# Elastic constant C33, volume per atom and bulk modulus of crystals that contain sulfur

The 15 crystals that contain sulfur in the table below were treated with LDA in SIESTA, and their calculated elastic constant C33, volume per atom and bulk modulus are listed. Not all of the crystals listed need be obtainable in practice. Calculations such as these do not address that question, and some of the structures exist only on paper.

```
crystal            C33 (GPa)  volume per atom (Å³)  bulk modulus (GPa)
In4Se3S (P3m1)            49                  27.6                  34
SnS (WC type)            165                  23.2                  56
Re2SeS3 (P3m1)            78                  17.0                  57
Hg2TeS (P3m1)             88                  29.0                  57
PtSnS4 (P-3m1)            44                  19.1                  59
WSeS (P3m1)               49                  18.1                  60
Hg6TeS5 (P31m)            94                  26.2                  66
MoTeS (R3m)               76                  20.1                  66
Ti3Pb2S2 (R-3m)          119                  19.8                  77
BaAlS2F (P4/mmm)         142                  18.3                  85
MgCu2SiS4 (I-42m)        106                  18.0                  89
SrAlS2F (P4/mmm)         181                  17.2                  92
CdHgS2 (P4/mmm)          159                  19.6                  92
CdCu3S4 (P3m1)           158                  18.1                  95
HfS (WC type)            340                  16.3                 182
```

Values of the elastic constant C33 range from 44 GPa for PtSnS4 to 340 GPa for HfS. A higher elastic constant C33 is, on the whole, accompanied by a higher bulk modulus. The comparison of SnS with Hg6TeS5 runs counter to this trend. Although SnS has the higher elastic constant C33 of the two (165 GPa against 94 GPa), its bulk modulus is lower (56 GPa against 66 GPa). The mean elastic constant C33 is 59 GPa for the 3 crystals that contain selenium and 139 GPa for those that do not.